# Densities of states near the Fermi level for a set of crystals of space group C2/m that contain nickel

The following table presents calculated values of the densities of states near the Fermi level for 6 crystals of space group C2/m that contain nickel. The calculations were performed in the unnamed code with HSE06. Whereas the other quantities were calculated, the mean atomic mass is fixed by the chemical formula.

| crystal | mean atomic mass (u) | DOS within 0.2 eV of the Fermi level (states/eV per atom) |
|---|---|---|
| NiCuAu2Sn4 | 124 | 0.28 |
| NiCuAg2Sn4 | 102 | 0.29 |
| NiCuPd2Sn4 | 101 | 0.30 |
| Ni3Sn4 | 93 | 0.29 |
| Co2NiCuSn4 | 89 | 0.39 |
| Al5Ni | 32 | 0.32 |

Of the crystals in the table, Co2NiCuSn4 has the highest density of states near the Fermi level (0.39 states/eV per atom) and NiCuAu2Sn4 the lowest (0.28 states/eV per atom). In most cases, a higher density of states near the Fermi level is accompanied by a lower mean atomic mass. Compared with Ni3Sn4, NiCuPd2Sn4 has the higher density of states near the Fermi level (0.30 states/eV per atom against 0.29 states/eV per atom) and nevertheless the higher mean atomic mass (101 u against 93 u), contrary to the tendency.